## Calculated density, mean nearest-neighbour distance and band gap of crystals of space group C2 that contain oxygen

This table gives density, mean nearest-neighbour distance and band gap for 12 crystals of space group C2 that contain oxygen, all values calculated with PBE+D3(BJ) in VASP.

```
crystal	density (g/cm³)	mean nearest-neighbour distance (Å)	band gap (eV)
NbI2O	5.66	2.34	0.739
CdCu2SnO4	5.74	2.01	0.000
GeSnO4	3.79	1.86	2.307
TeSeO6	4.80	1.86	1.996
SiGe3C2O4	4.70	1.79	1.711
SnSiO4	3.35	1.77	2.556
InAgP2O6	4.82	1.72	1.052
SiGeO4	2.91	1.69	3.843
InCuP2O6	4.43	1.67	0.531
CuAuO4F2	5.65	1.63	0.474
KCuH2O2	2.71	1.40	2.312
KLiH2O2	1.77	1.39	3.414
```

- The highest density, 5.74 g/cm³, belongs to CdCu2SnO4, the lowest, 1.77 g/cm³, to KLiH2O2.
- In most cases the density is lower where the band gap is larger.
- TeSeO6 departs from this: its band gap is larger than that of InCuP2O6 (1.996 eV against 0.531 eV), yet its density is higher (4.80 g/cm³ against 4.43 g/cm³).